Computed shear modulus and transverse speed of sound for crystals that contain chromium

So we have 17 crystals that contain chromium. For each, the table shows the shear modulus and transverse speed of sound, calculated with PBEsol. The code was VASP 6.6.1.

```
crystal,structure,shear modulus (GPa),transverse speed of sound (km/s)
CrMo,CsCl type,119.39,3.6
CsRbKCrF6,F-43m,17.60,2.1
TiCrC2,R-3m,211.11,6.1
CrMoCN,P-6m2,257.75,5.7
HfCr3N4,Pm-3m,170.45,4.5
Cr3Si,Pm-3n,167.77,4.9
HfTi2CrN4,Cmmm,186.16,4.7
Ti2CrPt,Heusler,76.93,2.8
CaCrO4,I4_1/amd,29.47,3.0
TiCrN,P3m1,134.31,4.8
CrB3,R-3m,177.12,6.3
SrCrO3,cubic perovskite,112.98,4.4
CrN,I4/mmm,143.54,4.7
VCr3,Fm-3m,109.94,3.8
Cr3Ga,Pm-3n,130.91,4.0
Cr3AlN,Pm-3m,117.69,4.4
CsCrS2,R-3m,36.20,2.8
```

The shear modulus runs from 17.60 GPa for CsRbKCrF6 up to 257.75 GPa for CrMoCN. Now compare the shear modulus with the transverse speed of sound. A higher shear modulus mostly comes with a higher transverse speed of sound. But look at HfCr3N4 and TiCrN. HfCr3N4 has the higher shear modulus, 170.45 GPa against 134.31 GPa. Yet its transverse speed of sound is lower: 4.5 km/s against 4.8 km/s. One more case is HfTi2CrN4 against Cr3Si. The shear modulus goes 186.16 GPa for HfTi2CrN4 and 167.77 GPa for Cr3Si. The transverse speed of sound goes 4.7 km/s for HfTi2CrN4 and 4.9 km/s for Cr3Si. So HfTi2CrN4 has the higher shear modulus, but its transverse speed of sound is lower. There are 6 crystals here that contain nitrogen. On average their shear modulus is 168.32 GPa, against 108.13 GPa for the remaining ones.